## Calculated longitudinal speed of sound and formation energy of crystals of three elements

Here are 16 crystals of three elements, each with its longitudinal speed of sound and formation energy as calculated with LDA in CP2K 2026.2.

```json
[
  {"crystal": "SiSnC2 (P3m1)", "longitudinal speed of sound (km/s)": 7.997, "formation energy (eV/atom)": 0.448},
  {"crystal": "In3AsP2 (P3m1)", "longitudinal speed of sound (km/s)": 4.593, "formation energy (eV/atom)": -0.210},
  {"crystal": "BAsO4 (I-4)", "longitudinal speed of sound (km/s)": 5.480, "formation energy (eV/atom)": -1.851},
  {"crystal": "ZrSiTe (P4/nmm)", "longitudinal speed of sound (km/s)": 4.459, "formation energy (eV/atom)": -0.887},
  {"crystal": "Al3GaSb4 (Pm)", "longitudinal speed of sound (km/s)": 4.599, "formation energy (eV/atom)": -0.174},
  {"crystal": "Ca3AsBr3 (Pm-3m)", "longitudinal speed of sound (km/s)": 4.586, "formation energy (eV/atom)": -2.072},
  {"crystal": "TiCoBi (half-Heusler)", "longitudinal speed of sound (km/s)": 4.720, "formation energy (eV/atom)": -0.329},
  {"crystal": "ZrCoAs (half-Heusler)", "longitudinal speed of sound (km/s)": 6.155, "formation energy (eV/atom)": -0.968},
  {"crystal": "Al3AsP2 (I-4m2)", "longitudinal speed of sound (km/s)": 7.102, "formation energy (eV/atom)": -0.585},
  {"crystal": "ZrTiAl6 (I4mm)", "longitudinal speed of sound (km/s)": 7.726, "formation energy (eV/atom)": -0.485},
  {"crystal": "Cr3InN (Pm-3m)", "longitudinal speed of sound (km/s)": 7.269, "formation energy (eV/atom)": -0.288},
  {"crystal": "Ga2InP3 (P3m1)", "longitudinal speed of sound (km/s)": 5.643, "formation energy (eV/atom)": -0.325},
  {"crystal": "TiSnS4 (Imma)", "longitudinal speed of sound (km/s)": 4.580, "formation energy (eV/atom)": -0.934},
  {"crystal": "AlInO3 (cubic perovskite)", "longitudinal speed of sound (km/s)": 7.150, "formation energy (eV/atom)": -2.147},
  {"crystal": "In3SbAs2 (I-4m2)", "longitudinal speed of sound (km/s)": 3.920, "formation energy (eV/atom)": -0.158},
  {"crystal": "In3AsP2 (Imm2)", "longitudinal speed of sound (km/s)": 4.606, "formation energy (eV/atom)": -0.215}
]
```

Sorting by formation energy leaves the longitudinal speed of sound scattered without a visible pattern.